Calculated lattice parameter c and minimum optical phonon frequency for crystals of space group P6_3/mmc

Below you'll find the lattice parameter c and minimum optical phonon frequency of 14 crystals of space group P6_3/mmc. Everything was calculated in the unnamed plane-wave code at the r2SCAN+rVV10 level. Just to be clear, the mean atomic mass comes from the formula, not from the calculations.

```
crystal    c (Å)  mean atomic mass (u)  min. optical phonon at Γ (cm⁻¹)
InCuO2   11.5394                    53                             36.0
Pb3BPO3  11.9655                    89                             22.2
TaS2     12.1652                    82                             25.3
VS2      12.1827                    38                             31.2
MoS2     12.4362                    53                             30.8
WS2      12.4925                    83                             24.9
VSe2     12.8584                    70                             23.1
MoSe2    13.0955                    85                             24.9
HfSe2    13.1127                   112                             16.9
WSe2     13.1500                   114                             21.8
ReTe2    13.4385                   147                             21.4
MoB2     13.9112                    39                            120.1
VTe2     13.9304                   102                             21.4
TaB2     14.5552                    68                             93.7
```

Minimum optical phonon frequency and mean atomic mass mostly pull in opposite directions in this table. It doesn't hold for TaB2 compared with VS2. Its minimum optical phonon frequency is higher (93.7 cm⁻¹ against 31.2 cm⁻¹), yet its mean atomic mass, at 68 u, is higher than that of VS2, at 38 u. Minimum optical phonon frequency decreases step by step as one element moves down its group: VS2 31.2 cm⁻¹, VSe2 23.1 cm⁻¹, VTe2 21.4 cm⁻¹. MoB2 has the highest minimum optical phonon frequency here, 120.1 cm⁻¹. At the other end is HfSe2, with 16.9 cm⁻¹.